Crystals that contain oxygen: band gap, birefringence and refractive index

The table below lists the band gap, birefringence and refractive index of 9 crystals that contain oxygen, all calculated with r2SCAN in the unnamed plane-wave code.

\begin{tabular}{lrrr}
\hline
crystal & band gap (eV) & birefringence, extraordinary less ordinary index & long-wavelength refractive index \\
\hline
KNaNb2O6 (R3m) & 2.8 & -0.094 & 2.2 \\
Ba2TaBiO6 (R-3) & 2.9 & -0.022 & 2.3 \\
SrGa2Ge2O8 (P-3) & 3.7 & -0.002 & 1.7 \\
BaSrO2 (P4/mmm) & 2.6 & -0.001 & 1.9 \\
CaTiO3 (R-3) & 4.1 & -0.225 & 2.1 \\
Lu2O3 (P-3m1) & 4.5 & -0.046 & 2.1 \\
Ba2TaAsO6 (Fm-3m) & 2.6 & 0.000 & 2.4 \\
Sr2ZrPdO6 (Fm-3m) & 1.7 & 0.000 & 2.4 \\
SiO2 (I-42d) & 6.6 & 0.003 & 1.5 \\
\hline
\end{tabular}

Looking at band gap alone, SiO2 leads with 6.6 eV, and Sr2ZrPdO6 trails with 1.7 eV. By and large, the larger the band gap, the lower the refractive index. Not every pair fits. With a band gap of 2.9 eV, Ba2TaBiO6 is ahead of BaSrO2 at 2.6 eV, but its refractive index of 2.3 is higher than the 1.9 of BaSrO2. The comparison of Lu2O3 with SrGa2Ge2O8 runs against the trend as well. Although Lu2O3 has the larger band gap (4.5 eV versus 3.7 eV), the refractive index of Lu2O3, at 2.1, is higher than the 1.7 found for SrGa2Ge2O8. Among the 3 crystals that contain strontium, the mean band gap is 2.7 eV. For all the others it is 3.9 eV.